This covers 8 crystals that contain tantalum. For each one the table gives formation energy, minimum direct gap and mean nearest-neighbour distance, calculated with PBE in VASP 6.6.1.

```json
[
  {"crystal": "LuTaO4", "structure": "Cmmm", "formation energy (eV/atom)": -3.220, "minimum direct gap (eV)": 2.629, "mean nearest-neighbour distance (Å)": 2.028},
  {"crystal": "YTaSi2O8", "structure": "I-4", "formation energy (eV/atom)": -2.900, "minimum direct gap (eV)": 3.441, "mean nearest-neighbour distance (Å)": 1.749},
  {"crystal": "KSc2TaO6", "structure": "P4mm", "formation energy (eV/atom)": -2.864, "minimum direct gap (eV)": 1.992, "mean nearest-neighbour distance (Å)": 2.086},
  {"crystal": "Ba3Ta2CdO9", "structure": "P-3m1", "formation energy (eV/atom)": -2.763, "minimum direct gap (eV)": 3.625, "mean nearest-neighbour distance (Å)": 2.200},
  {"crystal": "TaSi2AsO8", "structure": "I-4m2", "formation energy (eV/atom)": -2.294, "minimum direct gap (eV)": 2.229, "mean nearest-neighbour distance (Å)": 1.721},
  {"crystal": "ScTaSn2O6", "structure": "P4/mmm", "formation energy (eV/atom)": -2.239, "minimum direct gap (eV)": 1.650, "mean nearest-neighbour distance (Å)": 2.150},
  {"crystal": "Ba2TaBiS6", "structure": "R-3", "formation energy (eV/atom)": -1.233, "minimum direct gap (eV)": 1.102, "mean nearest-neighbour distance (Å)": 2.626},
  {"crystal": "TaPb2BiS6", "structure": "C2/m", "formation energy (eV/atom)": -0.528, "minimum direct gap (eV)": 0.685, "mean nearest-neighbour distance (Å)": 2.577}
]
```

There is a rough inverse trend. A larger minimum direct gap mostly comes with a lower formation energy. The trend breaks for Ba3Ta2CdO9 and LuTaO4. Their minimum direct gaps are 3.625 eV and 2.629 eV, their formation energies −2.763 eV/atom and −3.220 eV/atom. So Ba3Ta2CdO9 has the larger minimum direct gap but a higher formation energy. For minimum direct gap, Ba3Ta2CdO9 is at the top with 3.625 eV. TaPb2BiS6 is at the bottom with 0.685 eV.